Below are the band gap, electron affinity and ionisation energy of 10 films with (10-10) faces. All values were calculated at the HSE06@PBE level with GPAW 26.7.0. Structural relaxation was carried out separately, with LDA, prior to these calculations.

| crystal | crystal structure | film | band gap (eV) | electron affinity (eV) | ionisation energy (eV) |
|---|---|---|---|---|---|
| B6AsP2N3(10-10) | P31m | 13.0 Å | 0.679 | 3.6 | 4.3 |
| CdTe(10-10) | wurtzite | 15.7 Å | 1.928 | 3.7 | 5.6 |
| GaP(10-10) | wurtzite | 13.2 Å | 1.982 | 3.6 | 5.6 |
| SiC(10-10) | P6_3mc | 10.7 Å, H-capped | 3.585 | 2.0 | 5.6 |
| AlAs(10-10) | – | 14 Å, As at the surface | 2.145 | 3.6 | 5.7 |
| ZnS(10-10) | P6_3mc | 10.8 Å | 2.239 | 3.6 | 5.8 |
| Al4As3P(10-10) | – | 14 Å, P at the surface | 2.261 | 3.6 | 5.9 |
| AlP(10-10) | wurtzite | 13.3 Å | 2.490 | 3.7 | 6.1 |
| GaInO3(10-10) | P6_3/mmc | 8.6 Å | 2.863 | 4.5 | 7.3 |
| Cs2ZrF6(10-10) | P-3m1 | 10.7 Å | 8.494 | 0.5 | 9.0 |

B6AsP2N3(10-10) shows the smallest band gap (0.679 eV), and Cs2ZrF6(10-10) the largest (8.494 eV). The band gap and the ionisation energy broadly rise together. Crystals with a larger band gap mostly also have a higher ionisation energy. An exception is SiC(10-10): its band gap (3.585 eV) is larger than that of ZnS(10-10) (2.239 eV), yet its ionisation energy (5.6 eV) is lower than that of ZnS(10-10) (5.8 eV).